Computed density and lattice parameter a for crystals of space group P2/m that contain sulfur

For this numerical experiment the density and lattice parameter a of 10 crystals of space group P2/m that contain sulfur were calculated with r2SCAN+D3(BJ), using VASP, and the results are collected in the following table.

```
crystal    density (g/cm³)   a (Å)
SiSeS                 3.88  5.8329
GeSeS                 4.77  6.0282
ZrSnSe2S2             4.86  6.5448
Zr2TeSeS2             4.86  6.5109
In4Se3S3              5.41  6.7118
HfSnS4                5.17  5.9167
TaNb2ReS8             5.87  5.7286
TaSnS4                5.40  5.7773
Bi4Te4SO              7.80  7.1937
HfSeS                 6.75  6.0756
```

Sorting the crystals by lattice parameter a does not bring their density into any recognizable order.